### Computed formation energy and minimum optical phonon frequency, crystals that contain cadmium

For 7 crystals that contain cadmium I calculated the formation energy and minimum optical phonon frequency with PET-OMat-S, using UPET. The results are in the table.

| crystal | structure | formation energy (eV/atom) | min. optical phonon at Γ (cm⁻¹) |
|---|---|---|---|
| CaCdPt2 | Heusler | -0.533 | 61 |
| Cd2Ge2Te2SeS | Pmm2 | -0.269 | -177 |
| BaCaCd4Sb4 | P2/m | -0.485 | 40 |
| SrLi2CdH6 | P4/mmm | -0.109 | -174 |
| HgCdTe2 | R3m | -0.307 | 24 |
| CdNiGe8 | C222 | 0.148 | 24 |
| Ca2MgCdPd | Imm2 | -0.453 | 64 |

- The formation energy ranges from -0.533 eV/atom for CaCdPt2 to 0.148 eV/atom for CdNiGe8.
- As a rule in this table, a higher minimum optical phonon frequency goes together with a lower formation energy.
- I note CdNiGe8 against Cd2Ge2Te2SeS as an exception: the minimum optical phonon frequency is 24 cm⁻¹ vs. -177 cm⁻¹, so the minimum optical phonon frequency of CdNiGe8 is higher, while its formation energy, 0.148 eV/atom, is higher than the -0.269 eV/atom I get for Cd2Ge2Te2SeS.

For the phonons I wrote imaginary frequencies as negative values. If a structure has even one of these, it is not stable in the form given.